# Films that contain indium: electron affinity and ionisation energy

The electron affinity and ionisation energy shown here for 10 films that contain indium come from HSE06@PBE calculations run in GPAW 26.7.0. PBEsol was used beforehand to relax the crystal structures.

| crystal | crystal structure | film | electron affinity (eV) | ionisation energy (eV) |
|---|---|---|---|---|
| Al3InO6(100) | – | 12 Å, In at the surface | 2.95 | 7.714 |
| GaInS3(10-10) | R32 | 3.7 Å | 4.12 | 7.080 |
| Al2GaInS6(010) | Cm | 7.4 Å | 4.39 | 6.130 |
| InN(110) | – | 11 Å, In at the surface | 5.05 | 5.931 |
| Al3InAs4(010) | Cm | 6.1 Å | 4.71 | 5.631 |
| InP(110) | zinc blende | 6.2 Å | 4.44 | 5.579 |
| In2AsP(110) | I-42d | 4.2 Å | 3.34 | 5.577 |
| GaInAsP(11-20) | – | 8 Å, As at the surface | 3.50 | 5.558 |
| GaIn2P3(010) | Imm2 | 6.1 Å | 4.26 | 5.416 |
| AlGaInSb3(100) | Imm2 | 11.1 Å | 3.81 | 4.838 |

There is no clear link between ionisation energy and electron affinity among these crystals. Ionisation energy ranges from 4.838 eV for AlGaInSb3(100) to 7.714 eV for Al3InO6(100).